What we had here were 12 crystals of space group P4/mmm that contain tellurium, and for each of them we calculated the volume per atom and Young's modulus with PBEsol, using VASP.

```
crystal    volume per atom (Å³)  Young's modulus (GPa)
SrZrTeO2                  20.85                 124.15
La2PTe                    29.68                  96.91
Ge4TeSe2S                 22.07                  86.89
La2TeS                    28.86                  83.52
Ca2TeSe                   28.44                  71.64
Sr2TeS                    31.75                  65.59
CaSnTe2                   31.45                  60.54
ZnSnTe2                   27.01                  56.62
SrPbTe2                   34.96                  53.88
SrSnTe2                   33.92                  53.81
NaSbTe2                   29.28                  43.44
K4TeSe                    40.47                  19.83
```

Looking down the Young's modulus column, SrZrTeO2 came out on top with 124.15 GPa, while K4TeSe was at the other end with 19.83 GPa. Crystals whose volume per atom was larger usually had a Young's modulus that was lower, with some exceptions. An exception we marked was La2PTe. Its volume per atom of 29.68 Å³ was larger than the 27.01 Å³ of ZnSnTe2, but its Young's modulus of 96.91 GPa came out higher than the 56.62 GPa of ZnSnTe2. Another case like that was Sr2TeS versus NaSbTe2. The volume per atom of Sr2TeS came out at 31.75 Å³ and that of NaSbTe2 at 29.28 Å³, so Sr2TeS was ahead there, but the Young's modulus of Sr2TeS was higher at 65.59 GPa, compared with 43.44 GPa for NaSbTe2. La2PTe had a volume per atom of 29.68 Å³ and NaSbTe2 one of 29.28 Å³, nearly equal, yet the Young's modulus of La2PTe was 96.91 GPa and that of NaSbTe2 was 43.44 GPa.